The lattice parameter c and minimum optical phonon frequency of 10 crystals of the CdI2 type are listed in the table below. All values were calculated with HSE06 in the unnamed code.

```
crystal  c (Å)  min. optical phonon at Γ (cm⁻¹)
Mo2C      4.60                              203
BaPb2     5.44                               74
Cu2Ir     6.39                               87
BaSn2     5.62                               85
Cu2Rh     6.34                               97
Cu2Ru     6.49                              100
Hf2N      5.18                              118
BaSi2     5.38                              140
BaGe2     5.38                              101
Zr2N      5.22                              159
```

The highest minimum optical phonon frequency in the table is found for Mo2C (203 cm⁻¹), and the lowest minimum optical phonon frequency for BaPb2 (74 cm⁻¹). Crystals with a higher minimum optical phonon frequency tend to have a smaller lattice parameter c. Counter to the trend, Cu2Ru shows a lattice parameter c of 6.49 Å, which is larger than the 5.44 Å found for BaPb2, even though Cu2Ru has the higher minimum optical phonon frequency (100 cm⁻¹ against 74 cm⁻¹). A steady decline in the minimum optical phonon frequency is observed when a single element is replaced by its heavier group homologues (BaSi2 140 cm⁻¹, BaGe2 101 cm⁻¹, BaSn2 85 cm⁻¹, BaPb2 74 cm⁻¹).